On the surface energy and mean nearest-neighbour distance of films with (010) faces

Each of the 7 films with (010) faces in the table has been treated with PET-MAD-S 1.6 in UPET 0.3.1, and the surface energy and mean nearest-neighbour distance given there are the results of these calculations.

```
crystal	crystal structure	film	surface energy (J/m²)	mean nearest-neighbour distance (Å)
WSiGe(010)	Cmmm	8.1 Å	1.61	2.553
AgW3(010)	Cmmm	6.6 Å	2.72	2.686
CaAgSb(010)	Pnma	4.6 Å	0.83	2.852
NbWSi4(010)	P2_1/m	4.6 Å	2.17	2.530
GeSnSb2Te5(010)	Cm	6.2 Å	0.09	2.811
RuWP2(010)	Pmn2_1	17.4 Å	2.41	2.420
TlAgSe(010)	Pnma	4.6 Å	0.26	2.709
```

At the upper end of the mean nearest-neighbour distance values stands CaAgSb(010) with 2.852 Å. The lower end is held by RuWP2(010), with 2.420 Å. A higher surface energy generally goes along with a smaller mean nearest-neighbour distance in this table. A comparison of AgW3(010) with NbWSi4(010) runs the other way. With 2.72 J/m² against 2.17 J/m², the surface energy of AgW3(010) is higher, while its mean nearest-neighbour distance, 2.686 Å against 2.530 Å, is larger.